## Log entry: substitution energy and density of states near the Fermi level of yttrium-doped crystals

The table holds 15 yttrium-doped crystals with their substitution energy and density of states near the Fermi level, all calculated with PBEsol using Quantum ESPRESSO.

```
crystal   crystal structure                     defect  substitution energy (eV)  DOS within 0.4 eV of the Fermi level (states/eV per atom)
ScTaN2             P6_3/mmc  Y-doped, cell of 32 atoms                     1.147                                                      0.046
La                      fcc  Y-doped, cell of 36 atoms                     0.053                                                      1.576
ZrC               rock salt  Y-doped, cell of 32 atoms                     1.790                                                      0.168
CaSi                   Cmcm  Y-doped, cell of 32 atoms                    -0.456                                                      0.451
HfW2            cubic Laves  Y-doped, cell of 24 atoms                     1.166                                                      0.511
LaPd2Sb2             P4/nmm  Y-doped, cell of 30 atoms                     0.842                                                      0.395
BaSi2                P6/mmm  Y-doped, cell of 36 atoms                     0.147                                                      0.517
SrPd2As2             I4/mmm  Y-doped, cell of 25 atoms                    -0.108                                                      0.394
Ru                      hcp  Y-doped, cell of 36 atoms                     1.589                                                      0.847
NbW2            cubic Laves  Y-doped, cell of 24 atoms                    -0.078                                                      0.843
Hf3Ge2               P4/mbm  Y-doped, cell of 30 atoms                     0.632                                                      0.654
LaCu2                P6/mmm  Y-doped, cell of 36 atoms                    -0.117                                                      0.651
BaPd2As2             I4/mmm  Y-doped, cell of 25 atoms                    -0.193                                                      0.425
La3Al11                Immm  Y-doped, cell of 28 atoms                     0.196                                                      0.357
Zr3Sn                 Pm-3n  Y-doped, cell of 32 atoms                     0.277                                                      1.233
```

Y-doped La has the highest density of states near the Fermi level in the table (1.576 states/eV per atom), and Y-doped ScTaN2 has the lowest density of states near the Fermi level (0.046 states/eV per atom). I checked whether the density of states near the Fermi level tracks the substitution energy, and in this set it does not in any clear way. All defects are neutral, and the energies are for atoms exchanged with the pure elements.